Calculated band gap, elastic constant C44, maximum zone-centre phonon frequency without LO shift and minimum optical phonon frequency of crystals that contain oxygen

The table below gives the band gap, elastic constant C44, maximum zone-centre phonon frequency without LO shift and minimum optical phonon frequency of 12 crystals that contain oxygen, as calculated with optB88-vdW in SIESTA 5.4.2.

| crystal | structure | band gap (eV) | C44 (GPa) | max. phonon at Γ, no LO shift (cm⁻¹) | min. optical phonon at Γ (cm⁻¹) |
|---|---|---|---|---|---|
| ZrO2 | P4_2/nmc | 3.92 | 19.4 | 633 | 91.0 |
| Mg4SiSnO8 | F-43m | 2.87 | 93.4 | 755 | 160.9 |
| YAlO3 | cubic perovskite | 2.86 | 155.1 | 778 | −59.8 |
| NbAlPb2O6 | Fm-3m | 2.60 | 108.0 | 786 | 41.2 |
| Mg4SiPbO8 | F-43m | 1.41 | 81.0 | 712 | 121.3 |
| Ba2TiPbO6 | Fm-3m | 0.97 | 82.4 | 702 | −27.4 |
| WMoO4 | P-6m2 | 0.43 | 16.7 | 717 | 29.9 |
| ReTcO6 | P4/mmm | 0.00 | 65.1 | 890 | −69.8 |
| IrO2 | rutile | 0.00 | 100.2 | 737 | 158.2 |
| CuSnO2 | P4mm | 0.00 | 5.2 | 514 | 154.3 |
| SrZnO2 | P4/mmm | 0.00 | 39.4 | 490 | −166.6 |
| K2SrSb2O7 | I4/mmm | 0.00 | 31.5 | 681 | 92.3 |

Crystals with a higher elastic constant C44 tend, on the whole, to have a higher maximum zone-centre phonon frequency without LO shift as well. Compare IrO2 and ReTcO6: the elastic constant C44 is higher for IrO2 (100.2 GPa against 65.1 GPa), whereas the maximum zone-centre phonon frequency without LO shift of IrO2 is lower (737 cm⁻¹ against 890 cm⁻¹). This does not follow the tendency. The values of elastic constant C44 lie between 5.2 GPa, found for CuSnO2, and 155.1 GPa, found for YAlO3.

In the table of phonon frequencies, a negative entry denotes an imaginary frequency. Such a value indicates that the structure is not stable in the form given. Some of these crystals exist only on paper, and calculations of this type do not indicate whether all of them can be produced.